**Films with (11-20) faces: ionisation energy and band gap**

The table lists ionisation energy and band gap for 12 films with (11-20) faces. All values were calculated with PBE in VASP.

| crystal | crystal structure | film | ionisation energy (eV) | band gap (eV) |
|---|---|---|---|---|
| MnZnSO(11-20) | P3m1 | 3.6 Å | 4.1 | 0.53 |
| ScTlS2(11-20) | P6_3/mmc | 5.7 Å | 4.4 | 1.45 |
| Al4C3(11-20) | R-3m | 6.7 Å | 4.7 | 1.45 |
| GaAlSb2(11-20) | R3m | 13.2 Å | 4.6 | 0.66 |
| HfAlN2F(11-20) | P-6m2 | 8.3 Å | 4.0 | 0.49 |
| Al2PN(11-20) | R3m | 7.0 Å | 5.3 | 1.35 |
| Si2Sn(11-20) | P3m1 | 6.2 Å, H-capped | 4.8 | 1.48 |
| CaGaGeH(11-20) | P3m1 | 8.3 Å | 4.2 | 0.65 |
| Zn3CdSe2S2(11-20) | P3m1 | 8.0 Å | 5.9 | 1.92 |
| KSbO3(11-20) | R-3 | 8.2 Å | 6.2 | 2.15 |
| InP(11-20) | wurtzite | 8.4 Å | 5.4 | 1.44 |
| Mg3SeO2(11-20) | P-3m1 | 5.0 Å | 4.3 | 0.18 |

At the top of the band gap range is KSbO3(11-20), with 2.15 eV. At the bottom is Mg3SeO2(11-20), with 0.18 eV. Sorting by ionisation energy roughly sorts by band gap too. The crystals with a higher ionisation energy mostly show a larger band gap. Al2PN(11-20) and ScTlS2(11-20) form an exception. Al2PN(11-20) has a higher ionisation energy (5.3 eV against 4.4 eV). Its band gap is smaller all the same (1.35 eV against 1.45 eV).